The table lists the distance to the site's neighbours and change in volume per atom of 19 point defects in crystals that contain nickel, calculated with PET-OMat-S in UPET 0.3.1.

| crystal | crystal structure | defect | mean distance to neighbours (Å) | change in volume (%) |
|---|---|---|---|---|
| FeCo2Ni | P4/mmm | 25% Au | 2.59 | 4.369 |
| Ni3Pb2S2 | R-3m | Sb-doped, −1.5% biaxial strain in the (0001) plane, cell of 28 atoms | 2.64 | -1.043 |
| Fe2CoNi | P4/mmm | 12.5% Zn | 2.65 | 0.517 |
| Ni3Pt | Cmmm | 4.17% Cu | 2.60 | 0.228 |
| Co3Ni2Pt2 | I4/mmm | 25% Ag | 2.68 | 0.845 |
| Co3Ni4Pt | P4/mmm | 12.5% Cu | 2.58 | 0.536 |
| CaNi2Si | P6_3/mmc | Cu-doped, cell of 32 atoms | 2.43 | 0.467 |
| Fe2Ni | I4/mmm | 5.56% Co | 2.53 | -0.207 |
| ScNiSb | half-Heusler | Pb-doped, cell of 24 atoms | 2.69 | 0.829 |
| Co2NiPdGe4 | Pm | 25% Cu | 2.48 | 1.488 |
| CoNi2Si6 | P-3m1 | 4.17% In | 2.49 | 2.248 |
| Co3Ni4Cu | P3m1 | 6.25% Pd | 2.53 | 1.487 |
| Fe5Ni4Pt | P4/mmm | 10% Mn | 2.54 | 0.675 |
| CoNi3Si4 | Pmn2_1 | 8.33% Ag | 2.62 | 2.468 |
| Ti2CoNiSi2 | Pmn2_1 | 12.5% Hf | 2.76 | 1.482 |
| AlNi3 | Cu3Au type | 25% Ge | 2.52 | 0.272 |
| NiMoSi | half-Heusler | Cu-doped, cell of 24 atoms | 2.45 | 0.481 |
| Fe4CoNi3 | Cmmm | 16.7% Pt | 2.58 | 3.432 |
| CoNiSi4 | R-3m | 25% Ge | 2.39 | 4.667 |

Of all entries, the change in volume per atom is largest for CoNiSi4 with 25% Ge, at 4.667 %, and smallest for Sb-doped Ni3Pb2S2, at -1.043 %. No clear relation between change in volume per atom and distance to the site's neighbours is evident in this table. Averaged over the 11 crystals that contain cobalt, the change in volume per atom is 2.140 %. For the remaining crystals the mean is 0.213 %.